**Table: transverse speed of sound, minimum optical phonon frequency and shear modulus of crystals of space group Pm that contain germanium**

Using UPET 0.3.1 at the PET-MAD-S 1.6 level, we calculated the transverse speed of sound, minimum optical phonon frequency and shear modulus of 11 crystals of space group Pm that contain germanium. The values are listed below.

```
crystal,transverse speed of sound (km/s),min. optical phonon at Γ (cm⁻¹),shear modulus (GPa)
Ge4Te3Se,2.0,59,22.47
Pd3PtGe4,2.2,72,50.68
Si2Ge9C5,2.6,49,31.63
ZrIr3Si3Ge,2.6,45,72.97
Hf3TaSi3Ge,2.8,98,85.77
Si5Ge7,3.3,64,45.83
Zr3TaSi3Ge,3.4,110,87.59
Ti3NbSi2Ge2,3.5,104,72.26
Si4GePbN8,4.0,61,78.88
Ti2V2Si3Ge,4.1,144,87.55
Si3Ge2SnN8,4.3,90,86.68
```

There is a general tendency for the shear modulus to rise with the minimum optical phonon frequency: a higher minimum optical phonon frequency mostly goes with a higher shear modulus. Si5Ge7 and ZrIr3Si3Ge go against this tendency. The minimum optical phonon frequency is higher for Si5Ge7 (64 cm⁻¹) than for ZrIr3Si3Ge (45 cm⁻¹), whereas the shear modulus of Si5Ge7, 45.83 GPa, is lower than that of ZrIr3Si3Ge, 72.97 GPa. The minimum optical phonon frequency ranges from 45 cm⁻¹ for ZrIr3Si3Ge to 144 cm⁻¹ for Ti2V2Si3Ge.